The following data cover 6 crystals of space group Fmmm. Their density, maximum atomic spin moment and volume per atom were calculated with PBEsol, using the unnamed plane-wave code. The mean atomic mass is not a calculated result but follows from the formula.

| crystal | density (g/cm³) | max. spin moment of an atom (μB) | volume per atom (Å³) | mean atomic mass (u) |
|---|---|---|---|---|
| FeCoB | 8.161 | 1.7 | 8.518 | 41.9 |
| Fe2Co3Ni3 | 9.111 | 2.7 | 10.584 | 58.1 |
| Mn2Fe3Ni7 | 8.785 | 2.6 | 10.841 | 57.4 |
| Fe2Co3Pd3 | 10.172 | 2.9 | 12.401 | 76.0 |
| Fe2Co3Pt3 | 14.375 | 2.9 | 12.617 | 109.2 |
| Ti3Mn4Mo | 7.503 | 0.3 | 12.706 | 57.4 |

There is a general tendency for a higher density to be accompanied by a larger maximum atomic spin moment.